Calculated values of work function, mean nearest-neighbour distance and surface energy are given for 10 films that contain titanium. All calculations were carried out in Quantum ESPRESSO at the PBEsol level.

<table>
<tr><th>crystal</th><th>crystal structure</th><th>film</th><th>work function (eV)</th><th>mean nearest-neighbour distance (Å)</th><th>surface energy (J/m²)</th></tr>
<tr><td>ZrHfTiN3(010)</td><td>Imm2</td><td>8.9 Å</td><td>2.4</td><td>2.129</td><td>1.6</td></tr>
<tr><td>TiNb2CN2(010)</td><td>Imm2</td><td>6.5 Å</td><td>3.1</td><td>2.096</td><td>1.6</td></tr>
<tr><td>Ti2NCl(10-10)</td><td>P-3m1</td><td>5.3 Å</td><td>3.4</td><td>2.211</td><td>0.5</td></tr>
<tr><td>Hf2TiN3(001)</td><td>Immm</td><td>14.0 Å</td><td>3.6</td><td>2.148</td><td>3.1</td></tr>
<tr><td>HfTiN(010)</td><td>Cmmm</td><td>3.7 Å</td><td>3.8</td><td>2.084</td><td>2.7</td></tr>
<tr><td>TiNbCu2(100)</td><td>P2/m</td><td>9.6 Å</td><td>3.9</td><td>2.605</td><td>2.4</td></tr>
<tr><td>HfTiSi2(010)</td><td>Pmc2_1</td><td>5.1 Å</td><td>4.2</td><td>2.498</td><td>2.6</td></tr>
<tr><td>Ti2NiPtGe2(11-20)</td><td>R3m</td><td>6.1 Å</td><td>4.3</td><td>2.386</td><td>2.2</td></tr>
<tr><td>TiTa(010)</td><td>Cmmm</td><td>6.9 Å</td><td>4.8</td><td>2.717</td><td>2.3</td></tr>
<tr><td>TiNiO3(0001)</td><td>R-3</td><td>18.1 Å</td><td>6.7</td><td>1.890</td><td>1.5</td></tr>
</table>

Of all entries, Hf2TiN3(001) has the highest surface energy, at 3.1 J/m², and Ti2NCl(10-10) the lowest, at 0.5 J/m². The surface energy and the mean nearest-neighbour distance appear to be unrelated for the crystals listed here.